The table below lists the formation energy, effective electron mass and minimum direct gap of 10 crystals that contain zirconium. All values were calculated with LAK in VASP.

| crystal | formation energy (eV/atom) | electron mass (mₑ) | minimum direct gap (eV) |
|---|---|---|---|
| MgZr2O5 (Cmcm) | −3.5862 | 1.62 | 5.052 |
| ZrHf3O8 (C222) | −3.9142 | 0.69 | 4.987 |
| Sr2ZrHfO6 (P4/mmm) | −3.6754 | 0.55 | 4.502 |
| CaZrO3 (cubic perovskite) | −3.4628 | 0.55 | 4.384 |
| SrCaZr2O6 (P4/mmm) | −3.5318 | 0.54 | 4.370 |
| ZrO2 (fluorite) | −3.7616 | 0.92 | 4.311 |
| ZrHf2TiO8 (P-42m) | −3.7451 | 2.16 | 3.947 |
| ZrHfPb2O6 (I4mm) | −2.8786 | 0.34 | 3.257 |
| ZrPb2O4 (I4/mmm) | −2.3067 | 0.43 | 2.428 |
| ZrGe2SnO6 (P4/mmm) | −1.7248 | 0.33 | 1.957 |

Among these crystals, the effective electron mass is largest for ZrHf2TiO8 and smallest for ZrGe2SnO6, with values of 2.16 mₑ and 0.33 mₑ respectively. When we compare effective electron mass and formation energy, we find that they tend to move in opposite directions: a larger effective electron mass mostly goes with a lower formation energy. The tendency does not hold for every pair. Compare MgZr2O5 and ZrHf3O8: MgZr2O5 has the larger effective electron mass (1.62 mₑ against 0.69 mₑ), while its formation energy is higher (−3.5862 eV/atom against −3.9142 eV/atom).